The table holds 17 crystals of space group P4/mmm. It lists their densities. VASP was used to compute these with PBE. The column for mean atomic mass needs no calculation. It follows directly from the formula.

\begin{tabular}{lrr}
\hline
crystal & mean atomic mass (u) & density (g/cm³) \\
\hline
NaBe2 & 13.7 & 1.1 \\
LiP2 & 23.0 & 2.0 \\
NaMg2Si2 & 25.6 & 2.1 \\
Na3Ti2O & 30.1 & 2.1 \\
Na5RuSO2 & 31.1 & 2.6 \\
MgZn3O4 & 35.6 & 5.9 \\
Na7Ta & 42.7 & 2.3 \\
SrAlO & 43.5 & 3.9 \\
HgSbH4 & 54.4 & 4.9 \\
RuS2 & 55.1 & 5.6 \\
Cs2BN2 & 60.9 & 2.9 \\
HfSeS4 & 64.3 & 3.8 \\
LaH & 70.0 & 5.4 \\
KMgPd3 & 76.5 & 5.6 \\
GaSn4S3 & 80.1 & 5.4 \\
CsGa & 101.3 & 3.8 \\
Nb2W & 123.2 & 10.0 \\
\hline
\end{tabular}

- The density ranges from 1.1 g/cm³ to 10.0 g/cm³. The low end is NaBe2. The high end is Nb2W.
- Crystals with a higher mean atomic mass mostly have a higher density as well. This is a tendency, not a strict rule.
- An exception: CsGa has a mean atomic mass of 101.3 u, above the 35.6 u of MgZn3O4. Its density, 3.8 g/cm³, is lower than the 5.9 g/cm³ of MgZn3O4.
- The atoms of CsGa are heavier than those of MgZn3O4. Yet CsGa is the less dense of the two. Its atoms take up more room, with 43.93 Å³ per atom against 10.05 Å³. Density is the mean atomic mass over the volume per atom. So the larger volume explains the result.
- Among the crystals here, 5 contain sodium. For these, the density averages 2.0 g/cm³. For all others it averages 4.9 g/cm³.